## Computed density of states near the Fermi level and formation energy across crystals of space group P-6m2

The table below lists the density of states near the Fermi level and formation energy of 13 crystals of space group P-6m2, all calculated with PBEsol in Quantum ESPRESSO.

| crystal | DOS within 0.2 eV of the Fermi level (states/eV per atom) | formation energy (eV/atom) |
|---|---|---|
| V2SeS | 0.85 | −0.8153 |
| Ti2Te2O | 0.91 | −1.2813 |
| Li2TlCuS2 | 0.15 | −0.3023 |
| LaGaCd | 0.82 | −0.4923 |
| Zr2SnO3 | 0.52 | −2.2095 |
| Ge3C | 0.22 | 0.5721 |
| ZrTaNb2N4 | 0.22 | −1.4685 |
| InAgAu4 | 0.28 | −0.0602 |
| CrFe3 | 1.31 | 0.0703 |
| Hf2TaN3 | 0.57 | −1.4724 |
| Pd2IrRuGe2 | 0.73 | −0.2215 |
| Ti4AlGeC2 | 0.38 | −0.8429 |
| TaNb2N3 | 0.09 | −1.3695 |

CrFe3 comes out with the highest density of states near the Fermi level, at 1.31 states/eV per atom, while TaNb2N3 has the lowest density of states near the Fermi level, at 0.09 states/eV per atom. There is no clear pattern linking the density of states near the Fermi level to the formation energy in this table.